**Longitudinal speed of sound, maximum zone-centre phonon frequency without LO shift, elastic constant C33 and shear modulus of crystals of space group P4/mmm**

Here we look at 11 crystals of space group P4/mmm. Their longitudinal speed of sound, maximum zone-centre phonon frequency without LO shift, elastic constant C33 and shear modulus, given in the table, come from calculations with LDA carried out in SIESTA.

<table>
<tr><th>crystal</th><th>longitudinal speed of sound (km/s)</th><th>max. phonon at Γ, no LO shift (cm⁻¹)</th><th>C33 (GPa)</th><th>shear modulus (GPa)</th></tr>
<tr><td>Al2NiRh</td><td>6.76</td><td>420.8</td><td>272.3</td><td>96.02</td></tr>
<tr><td>Ca2MgAsN</td><td>6.90</td><td>570.9</td><td>174.4</td><td>65.51</td></tr>
<tr><td>FeNi</td><td>6.63</td><td>313.7</td><td>385.9</td><td>117.57</td></tr>
<tr><td>ScAlN2</td><td>10.83</td><td>654.3</td><td>444.4</td><td>191.28</td></tr>
<tr><td>Al2NiCu</td><td>6.71</td><td>380.5</td><td>209.0</td><td>79.54</td></tr>
<tr><td>HfTaGe2</td><td>4.57</td><td>264.5</td><td>384.4</td><td>66.80</td></tr>
<tr><td>NiRu</td><td>6.62</td><td>249.4</td><td>402.4</td><td>139.34</td></tr>
<tr><td>SrAgO2</td><td>5.52</td><td>595.6</td><td>154.8</td><td>62.83</td></tr>
<tr><td>CuIr</td><td>4.75</td><td>267.6</td><td>269.3</td><td>79.82</td></tr>
<tr><td>YScN2</td><td>8.58</td><td>535.1</td><td>407.5</td><td>147.95</td></tr>
<tr><td>Mg2ZnCdO4</td><td>7.17</td><td>587.6</td><td>298.0</td><td>92.10</td></tr>
</table>

The shear modulus and the elastic constant C33 tend to rise together: where the shear modulus is higher, the elastic constant C33 is usually higher too. One exception is Al2NiRh compared with HfTaGe2. Its shear modulus of 96.02 GPa exceeds the 66.80 GPa of HfTaGe2, while its elastic constant C33 of 272.3 GPa is lower than the 384.4 GPa of HfTaGe2. The crystals Ca2MgAsN and HfTaGe2 have nearly the same shear modulus, 65.51 GPa and 66.80 GPa, yet their elastic constant C33 differs clearly: 174.4 GPa against 384.4 GPa. The elastic constant C33 ranges from 154.8 GPa for SrAgO2 up to 444.4 GPa for ScAlN2.